**Crystals that contain phosphorus: shear modulus and maximum zone-centre phonon frequency without LO shift**

For 6 crystals that contain phosphorus we calculated the shear modulus and maximum zone-centre phonon frequency without LO shift with GFN1-xTB in tblite. The values are set out in the following table. Unlike the other columns, the mean atomic mass is fixed by the formula and not calculated.

| crystal | shear modulus (GPa) | mean atomic mass (u) | max. phonon at Γ, no LO shift (cm⁻¹) |
|---|---|---|---|
| AlB5As2P4 (Cm) | 93 | 29.6 | 725 |
| Al5As3P2 (R3m) | 32 | 42.2 | 428 |
| Al6As5P (Cm) | 29 | 47.3 | 402 |
| Al5AsP4 (Cm) | 36 | 33.4 | 401 |
| Al2In3P5 (R3m) | 28 | 55.3 | 390 |
| Al7GaP8 (Pm) | 37 | 31.6 | 385 |

The ranking by shear modulus is the ranking by mean atomic mass turned upside down, entry for entry. AlB5As2P4 shows the highest shear modulus in the table, at 93 GPa, whilst Al2In3P5 shows the lowest, at 28 GPa.